# Crystals that contain antimony: Fermi velocity and mean nearest-neighbour distance

The table lists Fermi velocity and mean nearest-neighbour distance for 8 crystals that contain antimony, calculated with PBEsol in VASP 6.6.1.

| crystal | mean Fermi velocity (×10⁵ m/s) | mean nearest-neighbour distance (Å) |
|---|---|---|
| InSb (rock salt) | 10.1 | 3.02 |
| ScGaSb2 (R-3m) | 5.9 | 2.88 |
| Ga2SbBr (R-3m) | 6.0 | 2.86 |
| B2SbN (P3m1) | 4.4 | 1.78 |
| LaLuBiSb (R3m) | 6.2 | 3.09 |
| AgSb (NiAs type) | 8.1 | 2.82 |
| MgZnAgSb (F-43m) | 9.2 | 2.96 |
| Co2SbP (P-6m2) | 4.5 | 2.36 |

The highest Fermi velocity in the table belongs to InSb (10.1 ×10⁵ m/s), the lowest Fermi velocity to B2SbN (4.4 ×10⁵ m/s). A larger mean nearest-neighbour distance mostly goes with a higher Fermi velocity in this set. Against the trend, ScGaSb2, although its mean nearest-neighbour distance (2.88 Å) is larger than that of AgSb (2.82 Å), has a Fermi velocity of 5.9 ×10⁵ m/s, which is lower than the 8.1 ×10⁵ m/s of AgSb. Likewise, LaLuBiSb has a larger mean nearest-neighbour distance than MgZnAgSb (3.09 Å and 2.96 Å), but a lower Fermi velocity (6.2 ×10⁵ m/s and 9.2 ×10⁵ m/s).